For this part of the work we calculated the electron–phonon coupling constant and c-axis Drude plasma energy of 15 crystals of space group I4mm, using r2SCAN as implemented in the unnamed code, and the results are collected in the table below.

```
crystal    electron–phonon coupling λ  c-axis Drude plasma energy (eV)
TaNbMo                           0.54                              5.6
SnP                              0.37                              2.9
BaIn2AuGe                        0.37                              2.7
SnSb                             0.42                              2.5
SrNiGe3                          0.42                              4.1
SrPdGe3                          0.52                              4.1
SrGa3Pt                          0.52                              4.9
BaAl3Cu                          0.49                              4.3
BaCuSn3                          0.30                              2.1
BaCuGe3                          0.30                              2.1
BaGa3Cu                          0.62                              4.4
SnAs                             0.39                              2.5
SrMg2InGe                        0.23                              2.6
LaGa3Pt                          0.52                              4.2
BaGa3Pt                          0.57                              4.1
```

Among these crystals, BaGa3Cu has the largest electron–phonon coupling constant, at 0.62, while SrMg2InGe has the smallest, at 0.23. There is a general tendency for the c-axis Drude plasma energy to be higher where the electron–phonon coupling constant is larger, even if not every crystal follows it. This tendency does not hold everywhere. SnSb has a larger electron–phonon coupling constant than SnP (0.42 against 0.37), yet its c-axis Drude plasma energy of 2.5 eV is lower than the 2.9 eV of SnP. A further exception appears in the comparison of BaGa3Pt with SrGa3Pt, where the larger electron–phonon coupling constant belongs to BaGa3Pt (0.57 as opposed to 0.52) even though the c-axis Drude plasma energy of BaGa3Pt, 4.1 eV, is lower than that of SrGa3Pt, 4.9 eV. Along SnP 0.37, SnAs 0.39, SnSb 0.42, where only one element is replaced by the next one down its group, each step brings a rise in the electron–phonon coupling constant.